For 9 crystals of space group P-1, we calculated the density, volume per atom and band gap with PBEsol, running the unnamed code. Here is what came out. The mean atomic mass needs no calculation, since the formula fixes it.

```
crystal,density (g/cm³),mean atomic mass (u),volume per atom (Å³),band gap (eV)
Ni2BC,7.048,35.05,8.26,0.0
ZrHfSi4,6.574,63.68,16.09,0.0
Zr3HfSi8,5.782,56.40,16.20,0.0
V2NiO6,4.514,28.51,10.49,0.6
Nb2NiO6,5.199,37.83,12.08,0.9
Ta2NiO6,7.842,57.40,12.15,0.9
RuP4,4.878,44.99,15.32,1.1
Na4SnO4,3.386,30.52,14.97,2.2
NbAlO4,4.218,30.65,12.07,2.7
```

The volume per atom is largest for Zr3HfSi8 and smallest for Ni2BC, with values of 16.20 Å³ and 8.26 Å³. Where the volume per atom is larger, the mean atomic mass is usually higher too.

A case that breaks the pattern is RuP4 next to Ta2NiO6. Its volume per atom is larger, 15.32 Å³ compared with 12.15 Å³, and still its mean atomic mass is lower, 44.99 u compared with 57.40 u. Ni2BC and Na4SnO4 break the tendency too, since Na4SnO4 reaches the larger volume per atom (14.97 Å³ against 8.26 Å³) but ends up with the lower mean atomic mass (30.52 u against 35.05 u). Compare Nb2NiO6 and Ta2NiO6. Their volume per atom values, 12.08 Å³ and 12.15 Å³, are nearly equal, whereas their mean atomic mass values, 37.83 u and 57.40 u, are clearly apart. The volume per atom grows steadily along V2NiO6 10.49 Å³, Nb2NiO6 12.08 Å³, Ta2NiO6 12.15 Å³, where only one element moves down its group.